Calculated maximum zone-centre phonon frequency without LO shift and Poisson's ratio for crystals of four elements

Below are 19 crystals of four elements with their maximum zone-centre phonon frequency without LO shift and Poisson's ratio, all computed at the MACE-MPA-0 level using MACE.

```
crystal      structure  max. phonon at Γ, no LO shift (cm⁻¹)  Poisson's ratio
CdHgC2O6           R-3                               1330.07           0.3924
TaNbB2O8         I-4m2                                940.17           0.2607
TiSiN2O             Cm                                915.15           0.2569
TaNb2SbO10          Pm                                893.75           0.3306
KCeTiO4         P4/nmm                                831.76           0.2802
Al2GeSnO6           R3                                708.03           0.3003
HfSi3Ge2C2          Cm                                696.65           0.3218
Ba3HfSn2O9        Cmmm                                690.20           0.2428
K2TaBiO6        P4/mmm                                690.07           0.2087
Ba2La2CuO6      I4/mmm                                610.19           0.2998
TaCr4CN4          P3m1                                549.05           0.3005
Zr2TeSO2          P2_1                                474.81           0.3686
Al3InSb2As2       Amm2                                306.74           0.2979
Zn4CdTeS4          R3m                                303.47           0.3221
Ba4BiPO           I4mm                                268.87           0.2950
TaNbAsP           P3m1                                263.43           0.2563
Nb2NiRuSi2        R-3m                                255.41           0.3581
MnNiPdPt          P2/m                                235.54           0.3193
CuAgIBr            R3m                                145.08           0.3894
```

In this set, the Poisson's ratio is highest for CdHgC2O6 (0.3924) and lowest for K2TaBiO6 (0.2087). Comparing Poisson's ratio with maximum zone-centre phonon frequency without LO shift across the table reveals no clear pattern. Taken as a group, the 5 crystals that contain tantalum have a mean Poisson's ratio of 0.2714, while the others have one of 0.3175.